## Table of formation energy, density and mean nearest-neighbour distance for crystals that contain gallium

Listed here are 11 crystals that contain gallium, each with its formation energy, density and mean nearest-neighbour distance as calculated in VASP 6.6.1 at the r2SCAN level.

```
crystal,structure,formation energy (eV/atom),density (g/cm³),mean nearest-neighbour distance (Å)
GaBAs2,P-4m2,-0.09,5.322,2.22
GaPt6As,P4/mmm,-0.21,17.809,2.77
Ga2In4As3P3,Cm,-0.40,5.054,2.46
AlGa3SbP3,Pmm2,-0.45,4.206,2.41
Al2GaSbN2,Cm,-0.55,5.124,2.05
ScGa2InN4,P4mm,-0.59,6.767,2.07
AlGaTeS2,P4_3,-0.87,3.708,2.34
Al2GaInN4,Pm,-0.97,5.144,1.92
GaAlN2,Pmc2_1,-1.18,4.745,1.90
GaBO3,R-3c,-2.37,4.957,1.50
Mg2Ti3GaO8,R-3m,-2.93,4.262,1.99
```

Sorting the table by mean nearest-neighbour distance shows the formation energy mostly rising with it, so crystals with a larger mean nearest-neighbour distance usually have a higher formation energy. One exception to this is Ga2In4As3P3, which has a larger mean nearest-neighbour distance than GaBAs2 (2.46 Å against 2.22 Å), yet its formation energy of -0.40 eV/atom is lower than the -0.09 eV/atom of GaBAs2. Looking at the formation energy, the values span from -2.93 eV/atom for Mg2Ti3GaO8 to -0.09 eV/atom for GaBAs2. For the 3 crystals that contain arsenic, the formation energy averages -0.23 eV/atom, whereas the other crystals come to -1.24 eV/atom on average.